### Calculated formation energy, mean nearest-neighbour distance and density of crystals of space group P4/mmm

Listed here are 19 crystals of space group P4/mmm together with their formation energy, mean nearest-neighbour distance and density. The calculations used rev-vdW-DF2 as implemented in CP2K. Unlike the other columns, the mean atomic mass needs no calculation beyond the formula.

```json
[
  {"crystal": "BaYSe2F", "formation energy (eV/atom)": -2.6241, "mean nearest-neighbour distance (Å)": 2.703, "density (g/cm³)": 4.9, "mean atomic mass (u)": 80.6},
  {"crystal": "YScN2", "formation energy (eV/atom)": -2.0141, "mean nearest-neighbour distance (Å)": 2.353, "density (g/cm³)": 5.1, "mean atomic mass (u)": 40.5},
  {"crystal": "HfTiN2", "formation energy (eV/atom)": -2.0087, "mean nearest-neighbour distance (Å)": 2.193, "density (g/cm³)": 9.9, "mean atomic mass (u)": 63.6},
  {"crystal": "CaYAsS", "formation energy (eV/atom)": -1.9443, "mean nearest-neighbour distance (Å)": 2.875, "density (g/cm³)": 4.1, "mean atomic mass (u)": 59.0},
  {"crystal": "NaLiSc2Se4", "formation energy (eV/atom)": -1.4799, "mean nearest-neighbour distance (Å)": 2.693, "density (g/cm³)": 4.3, "mean atomic mass (u)": 54.5},
  {"crystal": "ZrSiN2", "formation energy (eV/atom)": -0.7426, "mean nearest-neighbour distance (Å)": 2.245, "density (g/cm³)": 5.3, "mean atomic mass (u)": 36.8},
  {"crystal": "MgSnTeSe", "formation energy (eV/atom)": -0.6145, "mean nearest-neighbour distance (Å)": 3.014, "density (g/cm³)": 5.2, "mean atomic mass (u)": 87.4},
  {"crystal": "BaPd2Sb2", "formation energy (eV/atom)": -0.5462, "mean nearest-neighbour distance (Å)": 2.939, "density (g/cm³)": 7.4, "mean atomic mass (u)": 118.7},
  {"crystal": "Al2CuRu", "formation energy (eV/atom)": -0.4842, "mean nearest-neighbour distance (Å)": 2.583, "density (g/cm³)": 6.8, "mean atomic mass (u)": 54.6},
  {"crystal": "LaSnPb2", "formation energy (eV/atom)": -0.4718, "mean nearest-neighbour distance (Å)": 3.502, "density (g/cm³)": 9.1, "mean atomic mass (u)": 168.0},
  {"crystal": "Ti2CuRu", "formation energy (eV/atom)": -0.3988, "mean nearest-neighbour distance (Å)": 2.652, "density (g/cm³)": 7.5, "mean atomic mass (u)": 65.1},
  {"crystal": "Zn3SnSe4", "formation energy (eV/atom)": -0.3973, "mean nearest-neighbour distance (Å)": 2.657, "density (g/cm³)": 6.0, "mean atomic mass (u)": 78.8},
  {"crystal": "Cd2TeS", "formation energy (eV/atom)": -0.3829, "mean nearest-neighbour distance (Å)": 2.920, "density (g/cm³)": 6.4, "mean atomic mass (u)": 96.1},
  {"crystal": "BaPd2Bi2", "formation energy (eV/atom)": -0.3709, "mean nearest-neighbour distance (Å)": 3.021, "density (g/cm³)": 8.9, "mean atomic mass (u)": 153.6},
  {"crystal": "Sn2TeS", "formation energy (eV/atom)": -0.3583, "mean nearest-neighbour distance (Å)": 3.106, "density (g/cm³)": 5.5, "mean atomic mass (u)": 99.3},
  {"crystal": "Hf2H4SeS", "formation energy (eV/atom)": -0.3386, "mean nearest-neighbour distance (Å)": 2.064, "density (g/cm³)": 5.3, "mean atomic mass (u)": 59.0},
  {"crystal": "Ta2PtW", "formation energy (eV/atom)": -0.2997, "mean nearest-neighbour distance (Å)": 2.793, "density (g/cm³)": 18.4, "mean atomic mass (u)": 185.2},
  {"crystal": "SiH2S", "formation energy (eV/atom)": 0.1497, "mean nearest-neighbour distance (Å)": 1.807, "density (g/cm³)": 2.1, "mean atomic mass (u)": 15.5},
  {"crystal": "SiTeH2", "formation energy (eV/atom)": 0.2663, "mean nearest-neighbour distance (Å)": 1.968, "density (g/cm³)": 4.1, "mean atomic mass (u)": 39.4}
]
```

Sorting the table by mean atomic mass leaves the formation energy without any clear pattern.